Here are 17 copper interstitials. The columns show maximum gap near the Fermi level, maximum shift of a host atom and defect formation energy. These are calculated values. The method is PBEsol, and the program is the unnamed code.

```json
[
  {"crystal": "Al2In3P5", "crystal structure": "Imm2", "defect": "Cu interstitial, cell of 31 atoms", "max. gap near the Fermi level (eV)": 1.234, "max. shift of a host atom (Å)": 0.11, "defect formation energy (eV)": 1.77},
  {"crystal": "Sc2GaInO6", "crystal structure": "R3", "defect": "Cu interstitial, cell of 41 atoms", "max. gap near the Fermi level (eV)": 2.204, "max. shift of a host atom (Å)": 0.32, "defect formation energy (eV)": 4.37},
  {"crystal": "ScInO3", "crystal structure": "R3c", "defect": "Cu interstitial, cell of 41 atoms", "max. gap near the Fermi level (eV)": 1.328, "max. shift of a host atom (Å)": 0.29, "defect formation energy (eV)": 3.76},
  {"crystal": "Os3Sn15O14", "crystal structure": "Cm", "defect": "Cu interstitial, cell of 33 atoms", "max. gap near the Fermi level (eV)": 1.333, "max. shift of a host atom (Å)": 0.25, "defect formation energy (eV)": 2.29},
  {"crystal": "GaInO3", "crystal structure": "Cm", "defect": "Cu interstitial, cell of 31 atoms", "max. gap near the Fermi level (eV)": 0.402, "max. shift of a host atom (Å)": 1.74, "defect formation energy (eV)": 2.32},
  {"crystal": "ZrS2", "crystal structure": "P2_1/c", "defect": "Cu interstitial, cell of 25 atoms", "max. gap near the Fermi level (eV)": 0.556, "max. shift of a host atom (Å)": 0.25, "defect formation energy (eV)": 0.22},
  {"crystal": "SiO2", "crystal structure": "C2", "defect": "Cu interstitial, cell of 37 atoms", "max. gap near the Fermi level (eV)": 1.117, "max. shift of a host atom (Å)": 0.08, "defect formation energy (eV)": 3.89},
  {"crystal": "Al2GaAs2P", "crystal structure": "Cm", "defect": "Cu interstitial, cell of 37 atoms", "max. gap near the Fermi level (eV)": 1.179, "max. shift of a host atom (Å)": 0.09, "defect formation energy (eV)": 1.77},
  {"crystal": "ThSO", "crystal structure": "P4/nmm", "defect": "Cu interstitial, cell of 25 atoms", "max. gap near the Fermi level (eV)": 0.659, "max. shift of a host atom (Å)": 0.06, "defect formation energy (eV)": 1.78},
  {"crystal": "Se", "crystal structure": "P3_121", "defect": "Cu interstitial, cell of 28 atoms", "max. gap near the Fermi level (eV)": 0.222, "max. shift of a host atom (Å)": 0.45, "defect formation energy (eV)": 1.22},
  {"crystal": "ZnO", "crystal structure": "P4_2/mnm", "defect": "Cu interstitial, cell of 33 atoms", "max. gap near the Fermi level (eV)": 0.610, "max. shift of a host atom (Å)": 0.47, "defect formation energy (eV)": 2.40},
  {"crystal": "Al4AsP3", "crystal structure": "Amm2", "defect": "Cu interstitial, cell of 33 atoms", "max. gap near the Fermi level (eV)": 1.113, "max. shift of a host atom (Å)": 0.07, "defect formation energy (eV)": 1.59},
  {"crystal": "BSb", "crystal structure": "zinc blende", "defect": "Cu interstitial, cell of 33 atoms", "max. gap near the Fermi level (eV)": 0.612, "max. shift of a host atom (Å)": 0.08, "defect formation energy (eV)": 2.60},
  {"crystal": "K2CO3", "crystal structure": "C2/c", "defect": "Cu interstitial, cell of 37 atoms", "max. gap near the Fermi level (eV)": 1.617, "max. shift of a host atom (Å)": 1.39, "defect formation energy (eV)": 4.15},
  {"crystal": "KBiS2", "crystal structure": "R-3m", "defect": "Cu interstitial, cell of 29 atoms", "max. gap near the Fermi level (eV)": 1.279, "max. shift of a host atom (Å)": 0.24, "defect formation energy (eV)": 1.63},
  {"crystal": "CsAg2I3", "crystal structure": "Cmcm", "defect": "Cu interstitial, cell of 25 atoms", "max. gap near the Fermi level (eV)": 1.328, "max. shift of a host atom (Å)": 1.44, "defect formation energy (eV)": 2.08},
  {"crystal": "Ba3AlAs3", "crystal structure": "Cmce", "defect": "Cu interstitial, cell of 29 atoms", "max. gap near the Fermi level (eV)": 0.616, "max. shift of a host atom (Å)": 0.67, "defect formation energy (eV)": 1.00}
]
```

Sort the crystals by defect formation energy. The maximum shift of a host atom then shows no clear order. The Cu interstitial in GaInO3 has the largest maximum shift of a host atom in the table, at 1.74 Å. The Cu interstitial in ThSO has the smallest, at 0.06 Å.

Each defect is neutral. The energies assume that atoms go to or come from the pure elements.